# Computed maximum shift of a host atom, defect formation energy and outward shift of the neighbours for point defects in crystals that contain hafnium

We calculated the maximum shift of a host atom, defect formation energy and outward shift of the neighbours of 11 point defects in crystals that contain hafnium with MACE-MPA-0, using MACE 0.3.16, and list them in the following table.

```
crystal    crystal structure                                                   defect  max. shift of a host atom (Å)  defect formation energy (eV)  mean outward shift of neighbours (Å)
HfTiSi2               P2_1/m                             Ti vacancy, cell of 31 atoms                           0.08                          2.96                                   0.0
HfTi2CN2               P-3m1                             Ti vacancy, cell of 23 atoms                           0.09                          4.88                                   0.1
HfTi2NbO8                 Cm        Nb-on-Ti antisite (site 1 of 2), cell of 36 atoms                           0.30                          2.29                                   0.1
HfCo4Mo                F-43m                             Co vacancy, cell of 23 atoms                           0.19                          1.71                                   0.0
Hf2Te3S3                   –  Te-on-S antisite (site 3 of 3), sheet, cell of 32 atoms                           0.51                          0.96                                   0.2
HfTi4N5                 R-3m                N vacancy (site 2 of 3), cell of 39 atoms                           0.06                          3.02                                   0.0
Hf7TiC4N4               Pmm2      C vacancy (next to 4 Hf and 2 Ti), cell of 31 atoms                           0.18                          1.96                                   0.1
HfGe5N8                  I-4      N vacancy (next to 2 Ge and 1 Hf), cell of 27 atoms                           0.35                          1.20                                  -0.2
Ca6HfO8                Fm-3m                             Ca vacancy, cell of 29 atoms                           0.16                          7.49                                   0.1
LaYHf2O7                Imma                      Hf-on-La antisite, cell of 44 atoms                           0.29                          1.43                                  -0.2
Hf2Ge                 I4/mcm                             Hf vacancy, cell of 23 atoms                           0.08                          3.26                                   0.0
```

A higher defect formation energy mostly goes with a smaller maximum shift of a host atom, though not in every case. The trend does not hold for the Ca vacancy in Ca6HfO8 and the N vacancy in HfTi4N5, among others: the Ca vacancy in Ca6HfO8 has the higher defect formation energy of the two (7.49 eV against 3.02 eV) but a larger maximum shift of a host atom (0.16 Å against 0.06 Å). The Nb-on-Ti antisite in HfTi2NbO8 and the Co vacancy in HfCo4Mo likewise deviate from the trend. With 2.29 eV, the defect formation energy of the Nb-on-Ti antisite in HfTi2NbO8 is higher than the 1.71 eV of the Co vacancy in HfCo4Mo, but the maximum shift of a host atom of the Nb-on-Ti antisite in HfTi2NbO8 is larger: 0.30 Å against 0.19 Å. Only neutral defects are considered, and the pure elements serve as the reservoir for exchanged atoms.